### Calculated formation energy, elastic constant C12 and volume per atom of crystals that contain potassium

The table lists 9 crystals that contain potassium with their formation energy, elastic constant C12 and volume per atom, all calculated with SevenNet-l3i5+D3(BJ) in SevenNet.

```
crystal             formation energy (eV/atom)  C12 (GPa)  volume per atom (Å³)
KN3 (R-3m)                               −0.29         17                20.749
CsKSI3Br3 (R3m)                          −1.01         12                36.134
KNbS3 (R3m)                              −1.06         48                23.049
Rb2KAsCl6 (Fm-3m)                        −1.60          6                31.613
K4TaSbO6 (P3)                            −1.97         37                17.073
K2CdCl2F2 (P4/mmm)                       −2.17         14                25.490
KYI2F2 (R3m)                             −2.59         23                27.259
KLiTa2O6 (R3)                            −2.69         19                12.385
KNaTa2O6 (P4/mmm)                        −2.71         75                12.674
```

Crystals with a larger volume per atom mostly have a lower elastic constant C12, though not in every case. One case against the tendency: KNbS3 has a volume per atom of 23.049 Å³ and KLiTa2O6 one of 12.385 Å³, but the elastic constant C12 of KNbS3 (48 GPa) is higher than that of KLiTa2O6 (19 GPa). No crystal here has an elastic constant C12 above that of KNaTa2O6, which is 75 GPa, and none has one below that of Rb2KAsCl6, which is 6 GPa. The 3 crystals that contain tantalum have a mean elastic constant C12 of 44 GPa, the others one of 20 GPa.